**Table of crystals of space group Pm with lattice parameter b, formation energy and mean nearest-neighbour distance**

The following table holds lattice parameter b, formation energy and mean nearest-neighbour distance of 9 crystals of space group Pm, as computed with PBE+D3 in SIESTA 5.4.2. We take the mean atomic mass from the formula, not from the calculations.

```
crystal       b (Å)  formation energy (eV/atom)  mean nearest-neighbour distance (Å)  mean atomic mass (u)
InBi2SbTe6     4.41                     −0.2404                               3.0631                   142
In8Te3Se3S2    4.18                     −0.4899                               2.7050                   100
Sb4Se3SI4      4.19                     −0.5449                               2.8292                   105
Ga3In5Se5S3    3.92                     −0.6033                               2.5343                    80
Cd2Bi2BrClO4   4.25                     −1.2249                               2.3110                    82
RbNaH2O2       4.08                     −1.3954                               1.4966                    24
CsNaH2O2       4.20                     −1.3983                               1.5195                    32
Mg8TeSeS6      4.15                     −1.4055                               2.4879                    37
KNaH2O2        3.84                     −1.4227                               1.4680                    16
```

The lattice parameter b is largest for InBi2SbTe6 (4.41 Å) and smallest for KNaH2O2 (3.84 Å). The mean atomic mass and the lattice parameter b tend to rise together here: a higher mean atomic mass usually comes with a larger lattice parameter b. Compare In8Te3Se3S2 with CsNaH2O2: the mean atomic mass of In8Te3Se3S2 is higher (100 u against 32 u), and still its lattice parameter b is smaller, at 4.18 Å against 4.20 Å. Averaged over the 3 crystals that contain tellurium, the lattice parameter b is 4.25 Å, against 4.08 Å for the rest. The lattice parameter b climbs steadily down the group: KNaH2O2 3.84 Å, RbNaH2O2 4.08 Å, CsNaH2O2 4.20 Å. Only one element differs between neighbours.